# Density, minimum optical phonon frequency and minimum direct gap of crystals of space group Cmmm from calculation

We calculated the density, minimum optical phonon frequency and minimum direct gap of 7 crystals of space group Cmmm with LDA in SIESTA. The results are collected in the table.

```
crystal  density (g/cm³)  min. optical phonon at Γ (cm⁻¹)  minimum direct gap (eV)
YNbO4              5.303                             -136                      2.3
Ta2O5              7.814                               18                      2.7
GeSnO4             6.558                               58                      0.7
ScNbO4             4.852                              -45                      2.1
MgCdF4             4.648                              -39                      4.3
ZrGeO4             5.724                               98                      1.2
HfSnO4             8.219                              100                      2.1
```

In this set, MgCdF4 has the lowest density, 4.648 g/cm³, and HfSnO4 the highest, 8.219 g/cm³. Crystals with a higher density mostly have a higher minimum optical phonon frequency as well. The tendency fails for YNbO4 and MgCdF4. Although YNbO4 has the higher density, 5.303 g/cm³ against 4.648 g/cm³, its minimum optical phonon frequency of -136 cm⁻¹ is lower than the -39 cm⁻¹ of MgCdF4. ZrGeO4 and Ta2O5 form another exception. Although Ta2O5 has the higher density of the two, at 7.814 g/cm³ compared with 5.724 g/cm³, its minimum optical phonon frequency of 18 cm⁻¹ is lower than the 98 cm⁻¹ of ZrGeO4. With LDA, calculated volumes are usually a little too small, so the densities come out slightly high. Where the table lists a negative phonon frequency, the mode is imaginary. The corresponding structure is therefore not stable in this form.